# Calculated mean nearest-neighbour distance and band gap of crystals of four elements

Calculations with PBEsol in CP2K 2026.2 gave the mean nearest-neighbour distance and band gap listed here for 14 crystals of four elements.

| crystal | structure | mean nearest-neighbour distance (Å) | band gap (eV) |
|---|---|---|---|
| WSi3Pb3O12 | R3 | 1.79 | 3.8 |
| Si2GeSnO8 | C2 | 1.68 | 3.1 |
| Ba2TaBiO6 | Fm-3m | 2.23 | 2.7 |
| ZrTi2Pb3O9 | Pm | 2.04 | 2.0 |
| AlCuW2O8 | C2/c | 1.87 | 0.8 |
| CaTaNO2 | P4/mmm | 2.14 | 0.5 |
| BaSrPb2O6 | Imm2 | 2.29 | 0.4 |
| K2TaBiO6 | Fm-3m | 2.17 | 0.3 |
| K2TaSbO6 | P4/mmm | 2.16 | 0.0 |
| Ga2InSb2As | I-4m2 | 2.63 | 0.0 |
| TaNbVC3 | P-6 | 2.10 | 0.0 |
| ScGaGeO | R-3m | 2.18 | 0.0 |
| CdHg4TeS4 | R3m | 2.58 | 0.0 |
| Cs4VGaCl12 | R-3m | 2.57 | 0.0 |

Ga2InSb2As had the largest mean nearest-neighbour distance, 2.63 Å, and Si2GeSnO8 the smallest, 1.68 Å. As a tendency, crystals with a larger band gap showed a smaller mean nearest-neighbour distance. Ba2TaBiO6 and TaNbVC3 went against this. Ba2TaBiO6 had the larger band gap, 2.7 eV against 0.0 eV, but its mean nearest-neighbour distance, 2.23 Å, was larger than the 2.10 Å of TaNbVC3.